Results for crystals of space group P3m1 that contain nitrogen: density of states near the Fermi level and Fermi velocity

Calculations with PBE, run in SIESTA 5.4.2, provide the density of states near the Fermi level and Fermi velocity of the 19 crystals of space group P3m1 that contain nitrogen below. The mean atomic mass listed here derives from the formula and needs no calculation.

```
crystal  DOS within 0.2 eV of the Fermi level (states/eV per atom)  mean atomic mass (u)  mean Fermi velocity (×10⁵ m/s)
HfNbN2                                                        0.66                  74.9                           2.870
TiMoN2                                                        0.44                  43.0                           2.483
NbVN2                                                         0.55                  43.0                           2.671
NbVCN                                                         0.67                  42.5                           2.734
AlWN2                                                         0.69                  59.7                           2.381
TaWCN                                                         0.30                  97.7                           2.932
TaMoN                                                         0.64                  97.0                           5.439
TiNbCN                                                        0.74                  41.7                           2.401
NbSiN2                                                        0.65                  37.3                           2.309
HfMoCN                                                        0.37                  75.1                           3.507
TiCrN2                                                        0.64                  32.0                           3.405
TiNbN                                                         0.31                  51.6                           2.885
TiNbN2                                                        0.70                  42.2                           2.853
ZrWN                                                          0.32                  96.4                           6.146
NbRuN                                                         0.71                  69.3                           4.064
TiWN2                                                         0.23                  64.9                           2.586
NbCrN2                                                        0.52                  43.2                           3.444
TaNbCN                                                        0.52                  75.0                           3.669
TaCrN2                                                        0.47                  65.2                           3.662
```

A higher Fermi velocity generally goes along with a higher mean atomic mass in this table, although the trend is not strict. Compared with AlWN2, TiCrN2 has a higher Fermi velocity (3.405 ×10⁵ m/s against 2.381 ×10⁵ m/s) and still a mean atomic mass that is lower (32.0 u against 59.7 u). A further exception involves NbRuN and TaWCN: NbRuN has the higher Fermi velocity (4.064 ×10⁵ m/s against 2.932 ×10⁵ m/s), yet its mean atomic mass of 69.3 u is lower than the 97.7 u of TaWCN. Such calculations do not reveal whether each of these crystals can be made. A few of them exist only on paper.